Maximum atomic spin moment and volume per atom for a set of crystals of space group P4mm

This table gathers calculated values of maximum atomic spin moment and volume per atom for 11 crystals of space group P4mm. The calculations used PBEsol and were run in VASP 6.6.1.

| crystal | max. spin moment of an atom (μB) | volume per atom (Å³) |
|---|---|---|
| Co2Ni3Cu3 | 1.590 | 10.72 |
| Mn3GaCo3Ge | 2.234 | 11.41 |
| AlCoNiCu | 1.452 | 11.42 |
| Mn2Fe2Ni3Pd | 3.442 | 11.89 |
| Mn5Co3NiPt | 3.317 | 11.97 |
| MnAlCoCu | 3.272 | 12.04 |
| FeCoNiPt | 2.851 | 12.08 |
| VBiO3 | 1.609 | 12.10 |
| Al2CoCu | 0.665 | 12.60 |
| EuZrS2F2 | 6.416 | 15.36 |
| Na2Mn2AsP | 1.571 | 16.80 |

Na2Mn2AsP shows the largest volume per atom in the table, at 16.80 Å³, while Co2Ni3Cu3 shows the smallest, at 10.72 Å³. In this table, the volume per atom and the maximum atomic spin moment show no clear relation.